# Band gap, effective hole mass and effective electron mass of crystals of space group C2/m

With VASP, the band gap, effective hole mass and effective electron mass were computed at the rev-vdW-DF2 level for 7 crystals of space group C2/m, which are collected in the following table.

```
crystal,band gap (eV),hole mass (mₑ),electron mass (mₑ)
ZrMo2O8,2.918,2.4,1.00
PtSn2S6,0.992,0.5,0.44
WMoTeSe3,0.690,1.2,0.54
GePSe3,0.626,0.4,0.20
As2Se3,0.506,0.3,0.11
In2TeSe,0.412,0.2,0.13
BiCl,0.397,0.3,0.15
```

For most crystals in the table, a larger effective hole mass is accompanied by a larger band gap. One deviation is found for WMoTeSe3 and PtSn2S6. The effective hole mass is 1.2 mₑ for WMoTeSe3 and 0.5 mₑ for PtSn2S6, while the band gap is 0.690 eV and 0.992 eV, so the band gap of WMoTeSe3 is smaller despite its larger effective hole mass.